## Results for sheets that contain sulfur: mean nearest-neighbour distance, energy above the bulk and layer spacing

Each of the 11 sheets that contain sulfur in the table has been treated with PET-MAD-S 1.6+D3(BJ) in UPET, and the mean nearest-neighbour distance, energy above the bulk and layer spacing given there are the results of these calculations.

| crystal | form | mean nearest-neighbour distance (Å) | energy above the bulk (J/m²) | layer spacing (Å) |
|---|---|---|---|---|
| P2S3 | 2 layers | 2.123 | 0.298 | 4.8579 |
| ZrHf3Se3S5 | 2 layers | 2.574 | 0.353 | 6.0075 |
| ZrHf3Se4S4 | 2 layers | 2.583 | 0.338 | 6.0588 |
| Sn4Se5S3 | 2 layers | 2.635 | 0.311 | 6.1118 |
| W4SeS7 | 2 layers | 2.416 | 0.512 | 6.2019 |
| WMoSe2S2 | 3 layers | 2.444 | 0.474 | 6.2967 |
| ReSeS | 2 layers | 2.407 | 0.417 | 6.3553 |
| WMoTe2S2 | 2 layers | 2.511 | 0.527 | 6.6435 |
| Sb2S3 | 3 layers | 2.702 | 0.364 | 9.1329 |
| Sb4Te4SeS | 2 layers | 2.879 | 0.394 | 10.0494 |
| ZnIn2S4 | 2 layers | 2.418 | 0.605 | 12.3243 |

At the upper end of the energy above the bulk values stands ZnIn2S4 with 0.605 J/m². The lower end is held by P2S3, with 0.298 J/m². Broadly speaking, layer spacing and energy above the bulk move together: the crystals whose layer spacing is larger mostly show a higher energy above the bulk. The tendency is not without exceptions. Thus Sb2S3 has a larger layer spacing than W4SeS7 (9.1329 Å against 6.2019 Å), yet its energy above the bulk is lower: 0.364 J/m² compared with 0.512 J/m².